The table lists substitution energy and maximum atomic spin moment for 10 point defects in crystals that contain oxygen, calculated at the PBEsol level with CP2K.

| crystal | crystal structure | defect | substitution energy (eV) | max. spin moment of an atom (μB) |
|---|---|---|---|---|
| LiInSi2O6 | C2/c | Sb-doped, cell of 40 atoms | 6.766 | 0.541 |
| Zr2HfSnS2O6 | Fmm2 | Cu-doped, cell of 24 atoms | 8.762 | 0.638 |
| NaLiNb2O6 | R3 | Hg-doped, cell of 40 atoms | 4.546 | 0.667 |
| MgVCrO4 | Imma | P-doped, cell of 28 atoms | 2.914 | 2.774 |
| Na14Mn2O9 | P-3 | P-doped, cell of 25 atoms | 4.094 | 4.207 |
| ZnCdSn2O6 | R3 | Cr-doped, cell of 40 atoms | -0.718 | 2.070 |
| GeC3O8 | C2 | B-doped, cell of 24 atoms | -2.683 | 0.151 |
| MgFe2O4 | I4_1/amd | Zn-doped, cell of 28 atoms | 2.073 | 3.983 |
| Y2Si2O7 | C2/m | Bi-doped, cell of 33 atoms | 7.997 | 0.329 |
| NiO | R-3m | Rh-doped, cell of 28 atoms | 1.966 | 1.314 |

Cu-doped Zr2HfSnS2O6 has the highest substitution energy (8.762 eV), B-doped GeC3O8 the lowest (-2.683 eV). Maximum atomic spin moment and substitution energy show no clear relation in this table.

Defect energies are for neutral defects, with atoms exchanged with the pure elements.